Sulfur vacancies: outward shift of the neighbours and maximum shift of a host atom

Outward shift of the neighbours and maximum shift of a host atom were calculated for 14 sulfur vacancies with Stillinger-Weber in LAMMPS 22 Jul 2025 and are collected below.

| crystal | crystal structure | defect | mean outward shift of neighbours (Å) | max. shift of a host atom (Å) |
|---|---|---|---|---|
| Cd2TeS | P3m1 | S vacancy, −0.75% biaxial strain in the (0001) plane, cell of 35 atoms | -0.371 | 1.574 |
| ZnHgSeS | P3m1 | S vacancy, cell of 35 atoms | -0.333 | 1.534 |
| CdZnS2 | R3m | S vacancy (next to 3 Cd and 1 Zn), cell of 27 atoms | -0.083 | 0.110 |
| ZnS | wurtzite | S vacancy, cell of 35 atoms | -0.056 | 0.066 |
| Zn4CdSeS4 | R3m | S vacancy (site 1 of 4), cell of 29 atoms | 0.039 | 0.066 |
| Zn3Cd4SeS6 | R3m | S vacancy (site 6 of 6), cell of 41 atoms | -0.055 | 0.066 |
| Zn2CdHgS4 | P3m1 | S vacancy (next to 3 Hg and 1 Zn), +2.4% biaxial strain in the (0001) plane, cell of 31 atoms | -0.054 | 0.062 |
| Zn2SeS | Cm | S vacancy (site 1 of 3), cell of 35 atoms | 0.020 | 0.053 |
| Zn2Cd2SeS3 | R3m | S vacancy (next to 4 Cd), cell of 31 atoms | -0.040 | 0.048 |
| Zn5CdS6 | P3m1 | S vacancy (site 6 of 6), cell of 35 atoms | -0.010 | 0.042 |
| Cd5SeS4 | R3m | S vacancy (site 1 of 4), cell of 29 atoms | 0.016 | 0.020 |
| CdS | wurtzite | S vacancy, −1.6% biaxial strain in the (0001) plane, cell of 35 atoms | 0.004 | 0.005 |
| Cd4HgS5 | R3m | S vacancy (site 1 of 5), cell of 29 atoms | 0.003 | 0.005 |
| Cd5HgS6 | P3m1 | S vacancy (site 2 of 6), cell of 35 atoms | 0.002 | 0.002 |

Where the maximum shift of a host atom is larger, the outward shift of the neighbours is mostly smaller. The S vacancy in Zn4CdSeS4 vs the S vacancy in Zn5CdS6: the maximum shift of a host atom of the S vacancy in Zn4CdSeS4 is larger (0.066 Å vs 0.042 Å), its outward shift of the neighbours larger (0.039 Å vs -0.010 Å). Contrary to the trend. The S vacancy in Cd2TeS has the largest maximum shift of a host atom in the table, 1.574 Å. The S vacancy in Cd5HgS6 has the smallest, 0.002 Å.